# Maximum zone-centre phonon frequency without LO shift, longitudinal speed of sound and elastic constant C13 of crystals of three elements from calculation

For 18 crystals of three elements, we calculated the maximum zone-centre phonon frequency without LO shift, longitudinal speed of sound and elastic constant C13 with PBEsol, using VASP. The results are given below.

| crystal | structure | max. phonon at Γ, no LO shift (cm⁻¹) | longitudinal speed of sound (km/s) | C13 (GPa) |
|---|---|---|---|---|
| TiV2N3 | I4/mmm | 632 | 9.46 | 154.2 |
| AlGa4P5 | I-4m2 | 455 | 6.37 | 61.5 |
| AlIn3O6 | R3 | 628 | 6.47 | 111.1 |
| Bi2SO2 | P-3m1 | 376 | 4.34 | 83.0 |
| HfNbN2 | P4/mmm | 521 | 6.81 | 124.6 |
| K2HgO2 | I4/mmm | 615 | 3.30 | 21.4 |
| Mg3Zn2Se5 | I4/mmm | 256 | 5.03 | 41.0 |
| YRu2Ge2 | I4/mmm | 296 | 5.26 | 116.5 |
| Al6MoO12 | R-3 | 846 | 9.43 | 164.4 |
| AlCoAg | I4mm | 314 | 5.41 | 126.1 |
| Cd4HgSe5 | I-4m2 | 194 | 3.44 | 46.3 |
| Pb5Se3S2 | I4/mmm | 191 | 3.47 | 13.2 |
| Hf2GaC | R-3m | 611 | 4.93 | 79.2 |
| Zn2CdSe3 | I-4m2 | 217 | 4.06 | 50.8 |
| TaMoN2 | P3m1 | 714 | 5.69 | 255.3 |
| NiPd2Sn | P4/mmm | 223 | 5.02 | 142.9 |
| MgHgS2 | P6_3mc | 373 | 4.01 | 41.3 |
| CsZnP | P-6m2 | 314 | 3.94 | 9.8 |

The highest elastic constant C13 in the set belongs to TaMoN2, at 255.3 GPa, while CsZnP has the lowest elastic constant C13, at 9.8 GPa. Crystals with a higher elastic constant C13 tend to have a higher longitudinal speed of sound as well. The trend does not hold for NiPd2Sn and AlGa4P5. Although the elastic constant C13 of NiPd2Sn is higher (142.9 GPa compared with 61.5 GPa), its longitudinal speed of sound is lower, at 5.02 km/s against 6.37 km/s. A second exception is found for Bi2SO2 and Mg3Zn2Se5. Bi2SO2 has the higher elastic constant C13 of the two (83.0 GPa against 41.0 GPa), yet its longitudinal speed of sound is lower than that of Mg3Zn2Se5 (4.34 km/s against 5.03 km/s). For the 3 crystals that contain nitrogen, the mean elastic constant C13 is 178.0 GPa. The remaining crystals average 73.9 GPa.